## Computed volume per atom and density for crystals of three elements

The volume per atom and density shown here for 11 crystals of three elements come from PBEsol calculations run in the unnamed plane-wave code. The mean atomic mass isn't a calculated result. It follows directly from the formula.

| crystal | volume per atom (Å³) | mean atomic mass (u) | density (g/cm³) |
|---|---|---|---|
| ZrTiO4 (P2_12_12) | 11.25 | 33.85 | 5.0 |
| InMo3Se3 (P6_3/m) | 21.29 | 91.37 | 7.1 |
| AlCrB (Cmcm) | 10.08 | 29.93 | 4.9 |
| Y2AlN3 (Cmc2_1) | 14.57 | 41.14 | 4.7 |
| GaTl2As3 (I-4m2) | 27.54 | 117.21 | 7.1 |
| Tl3VSe4 (I-43m) | 28.09 | 122.50 | 7.2 |
| K2SnCl6 (Fm-3m) | 27.45 | 45.51 | 2.8 |
| Zr2AlC (P6_3/mmc) | 17.00 | 55.36 | 5.4 |
| GeSb2Te4 (R3m) | 29.90 | 118.08 | 6.6 |
| CsPbCl3 (P4/mmm) | 35.57 | 89.29 | 4.2 |
| Mg2NCl (P-3m1) | 14.47 | 24.52 | 2.8 |

The largest volume per atom in the table belongs to CsPbCl3, at 35.57 Å³, and the smallest volume per atom belongs to AlCrB, at 10.08 Å³. In most cases, the crystals with a larger volume per atom also show a higher mean atomic mass. Compare CsPbCl3 with GaTl2As3. Although the volume per atom of CsPbCl3 is larger (35.57 Å³ against 27.54 Å³), its mean atomic mass is lower, at 89.29 u against 117.21 u.